# Calculated density of states near the Fermi level and density of crystals of space group Cmcm

This report covers 11 crystals of space group Cmcm. Their density of states near the Fermi level and density were obtained from r2SCAN+SOC calculations carried out in the unnamed code and are given in the following table.

| crystal | DOS within 0.2 eV of the Fermi level (states/eV per atom) | density (g/cm³) |
|---|---|---|
| TiSi2 | 0.25 | 4.066 |
| Cu2Pt | 0.31 | 13.837 |
| Al2Ru | 0.33 | 6.242 |
| ScSi2 | 0.35 | 3.328 |
| NiCu2 | 0.45 | 9.301 |
| NbV2C | 0.45 | 7.250 |
| VGa | 0.47 | 7.200 |
| TiCu2 | 0.51 | 7.416 |
| Ti2Ta | 1.17 | 8.725 |
| Ti2V | 1.21 | 5.128 |
| Ti2Nb | 1.21 | 5.942 |

For these crystals, density of states near the Fermi level and density appear to vary independently of each other. The 3 crystals that contain copper have a mean density of 10.185 g/cm³, compared with 5.985 g/cm³ for the others. Along Ti2V 5.128 g/cm³, Ti2Nb 5.942 g/cm³, Ti2Ta 8.725 g/cm³, where a single element descends its group, each step brings an increase in the density. Of the crystals in the table, Cu2Pt has the highest density, at 13.837 g/cm³, and ScSi2 the lowest, at 3.328 g/cm³.